# Computed maximum gap near the Fermi level and change in volume per atom of selected point defects in crystals that contain gallium

We calculated the maximum gap near the Fermi level and change in volume per atom of 18 point defects in crystals that contain gallium with PBEsol, using the unnamed code. The table shows the results.

```json
[
  {"crystal": "AlGa3O6", "crystal structure": "R3", "defect": "Sn-doped, cell of 40 atoms", "max. gap near the Fermi level (eV)": 2.8, "change in volume (%)": 2.98},
  {"crystal": "Ca2Ga2O5", "crystal structure": "Ima2", "defect": "Al-doped, cell of 36 atoms", "max. gap near the Fermi level (eV)": 2.6, "change in volume (%)": -1.06},
  {"crystal": "GaAlN2", "crystal structure": "Cm", "defect": "11.1% Sn", "max. gap near the Fermi level (eV)": 2.3, "change in volume (%)": 3.12},
  {"crystal": "GaBiTeO6", "crystal structure": "P312", "defect": "Zn-doped, cell of 54 atoms", "max. gap near the Fermi level (eV)": 2.2, "change in volume (%)": -0.27},
  {"crystal": "GaN", "crystal structure": "wurtzite", "defect": "4.17% Re", "max. gap near the Fermi level (eV)": 2.0, "change in volume (%)": 0.79},
  {"crystal": "Al2GaInN4", "crystal structure": "P-42m", "defect": "Zn-doped, +1% biaxial strain in the (001) plane, cell of 32 atoms", "max. gap near the Fermi level (eV)": 1.7, "change in volume (%)": 0.54},
  {"crystal": "AlGaO3", "crystal structure": "R-3", "defect": "Co-doped, cell of 40 atoms", "max. gap near the Fermi level (eV)": 1.5, "change in volume (%)": 0.09},
  {"crystal": "GaAlP2", "crystal structure": "Pmc2_1", "defect": "C-doped, cell of 32 atoms", "max. gap near the Fermi level (eV)": 1.3, "change in volume (%)": -3.26},
  {"crystal": "Ga7As3P4", "crystal structure": "R3", "defect": "In-doped, cell of 28 atoms", "max. gap near the Fermi level (eV)": 1.1, "change in volume (%)": 1.66},
  {"crystal": "GaInP2", "crystal structure": "Pmn2_1", "defect": "Zn-doped, cell of 32 atoms", "max. gap near the Fermi level (eV)": 1.0, "change in volume (%)": -0.37},
  {"crystal": "InGaZnO4", "crystal structure": "R3m", "defect": "Sb-doped, cell of 28 atoms", "max. gap near the Fermi level (eV)": 0.7, "change in volume (%)": 1.88},
  {"crystal": "Al4Ga3AsP6", "crystal structure": "R3m", "defect": "Ge-doped, cell of 42 atoms", "max. gap near the Fermi level (eV)": 0.7, "change in volume (%)": 0.15},
  {"crystal": "MnGa2Se4", "crystal structure": "I-4", "defect": "Ag-doped, cell of 35 atoms", "max. gap near the Fermi level (eV)": 0.6, "change in volume (%)": -0.39},
  {"crystal": "Al2Ga4P5N", "crystal structure": "C2", "defect": "12.5% Ge", "max. gap near the Fermi level (eV)": 0.6, "change in volume (%)": 0.53},
  {"crystal": "GaCuW2O8", "crystal structure": "P2", "defect": "F-doped, cell of 24 atoms", "max. gap near the Fermi level (eV)": 0.5, "change in volume (%)": 0.95},
  {"crystal": "AlGa2Sb3", "crystal structure": "C222_1", "defect": "12.5% Mg", "max. gap near the Fermi level (eV)": 0.3, "change in volume (%)": 1.15},
  {"crystal": "Al2GaInSbAs3", "crystal structure": "P1", "defect": "25% Ge", "max. gap near the Fermi level (eV)": 0.3, "change in volume (%)": -1.40},
  {"crystal": "GaCuO2", "crystal structure": "Pna2_1", "defect": "Al-doped, cell of 32 atoms", "max. gap near the Fermi level (eV)": 0.2, "change in volume (%)": -0.67}
]
```

Among these crystals, the change in volume per atom is largest for GaAlN2 with 11.1% Sn (3.12 %) and smallest for C-doped GaAlP2 (−3.26 %). In this table, the maximum gap near the Fermi level and the change in volume per atom show no clear relation.